# Shear modulus, elastic constant C13 and elastic constant C33 of crystals of space group R-3m

Here we look at 16 crystals of space group R-3m. The table shows their shear modulus, elastic constant C13 and elastic constant C33. We calculated these values with MACE-MPA-0, using MACE 0.3.16.

| crystal | shear modulus (GPa) | C13 (GPa) | C33 (GPa) |
|---|---|---|---|
| Hf2Ta3N5 | 75 | 277.5 | 382.88 |
| Nb4AlN5 | 93 | 248.7 | 365.95 |
| Al2FeCo4W | 62 | 150.1 | 423.37 |
| CoPtSi4 | 43 | 141.6 | 246.71 |
| Nb2Co3Ag | 54 | 140.7 | 179.34 |
| Co4NiSi10 | 69 | 118.2 | 327.96 |
| Sc3NO3 | 59 | 105.1 | 258.55 |
| Sc3Zn2GaO8 | 70 | 102.7 | 267.22 |
| Mn2CdFe4Pb | 26 | 60.5 | 209.24 |
| NaLi6BiO6 | 30 | 50.1 | 174.55 |
| In4C3 | 21 | 46.9 | 51.36 |
| Mg2ZnAg3 | 29 | 44.0 | 110.85 |
| Sn7Se5S2 | 20 | 42.6 | 65.15 |
| CaLu2ZrCu4 | 34 | 42.0 | 91.30 |
| MgAl | 24 | 37.8 | 105.56 |
| LiGaO2 | 80 | 36.2 | 209.57 |

Which crystal has the highest shear modulus? The answer is Nb4AlN5, with 93 GPa. The lowest shear modulus is found for Sn7Se5S2, with 20 GPa. The elastic constant C33 and the shear modulus tend to move together. Where the elastic constant C33 is higher, the shear modulus is usually higher too. A few crystals may not follow this. The trend has exceptions, and Al2FeCo4W and LiGaO2 are one example. Al2FeCo4W has a higher elastic constant C33 than LiGaO2 (423.37 GPa versus 209.57 GPa). Still, the shear modulus of Al2FeCo4W is lower (62 GPa versus 80 GPa). A similar elastic constant C33 does not mean a similar shear modulus. Mn2CdFe4Pb has 209.24 GPa and LiGaO2 has 209.57 GPa. Yet their shear modulus values are 26 GPa and 80 GPa. Now split the table into two groups. 3 crystals contain nitrogen. Their mean shear modulus is 76 GPa. The remaining crystals have a mean shear modulus of 43 GPa.